Please find below the distance to the site's neighbours and change in volume per atom of 9 scandium-doped crystals, which I calculated with PBE+D3(BJ) in VASP 6.6.1.

```
crystal     crystal structure                      defect  mean distance to neighbours (Å)  change in volume (%)
LaBr2                P6_3/mmc  Sc-doped, cell of 24 atoms                             2.78                  −2.7
Mo2TeSe3                 P3m1  Sc-doped, cell of 24 atoms                             2.72                   1.3
ZrHf3Se5S3               P3m1  Sc-doped, cell of 36 atoms                             2.63                  −0.9
Mo2Se3S                  P3m1  Sc-doped, cell of 24 atoms                             2.59                   1.6
TiPBr                    Pmmn  Sc-doped, cell of 24 atoms                             2.58                   2.2
W2Mo2TeS7                P3m1  Sc-doped, cell of 36 atoms                             2.52                   1.5
W4TeS7                   P3m1  Sc-doped, cell of 36 atoms                             2.52                   1.5
WMoS4                   P-6m2  Sc-doped, cell of 24 atoms                             2.48                   2.1
MoS2                 P6_3/mmc  Sc-doped, cell of 24 atoms                             2.48                   2.1
```

Crystals with a larger distance to the site's neighbours tend, on the whole, to have a smaller change in volume per atom. An exception can be seen in Sc-doped Mo2Se3S, whose distance to the site's neighbours (2.59 Å) is larger than that of Sc-doped W2Mo2TeS7 (2.52 Å), while its change in volume per atom (1.6 %) is larger than that of Sc-doped W2Mo2TeS7 (1.5 %). Averaged over the 6 crystals that contain sulfur, the distance to the site's neighbours is 2.54 Å. For the remaining crystals it is 2.69 Å.